Density, band gap and volume per atom for a set of crystals of two elements

Listed here are 12 crystals of two elements together with their density, band gap and volume per atom, each obtained from a PBEsol+D3 calculation in GPAW 26.7.0.

| crystal | density (g/cm³) | band gap (eV) | volume per atom (Å³) |
|---|---|---|---|
| AgAu (P4/nmm) | 15.2 | 0.000 | 16.669 |
| InN (wurtzite) | 7.0 | 0.000 | 15.213 |
| Bi2S3 (R-3m) | 7.0 | 0.309 | 24.498 |
| InSe (C2/m) | 6.5 | 0.576 | 24.887 |
| ZnTe (P6_3mc) | 5.9 | 1.422 | 27.004 |
| GeC3 (P-4m2) | 5.3 | 1.166 | 8.515 |
| GaP (wurtzite) | 4.1 | 1.328 | 20.315 |
| Li3Sb (P6_3/mmc) | 3.2 | 0.350 | 18.633 |
| BP (wurtzite) | 3.0 | 0.770 | 11.451 |
| MgS (rock salt) | 2.7 | 2.763 | 17.137 |
| CaCl2 (Pnnm) | 2.3 | 5.361 | 26.275 |
| SiS2 (Ibam) | 2.2 | 2.439 | 22.800 |

As a rule, though with some exceptions, the crystals with the higher densities have the smaller band gaps. ZnTe goes against this trend. Its density is higher than that of Li3Sb, 5.9 g/cm³ against 3.2 g/cm³. Yet its band gap is larger, 1.422 eV against 0.350 eV. A further case of this kind is GaP compared with BP. Although GaP has the higher density of the two, at 4.1 g/cm³ against 3.0 g/cm³, its band gap is larger, at 1.328 eV against 0.770 eV.

Measured band gaps are usually larger than those obtained with PBEsol+D3.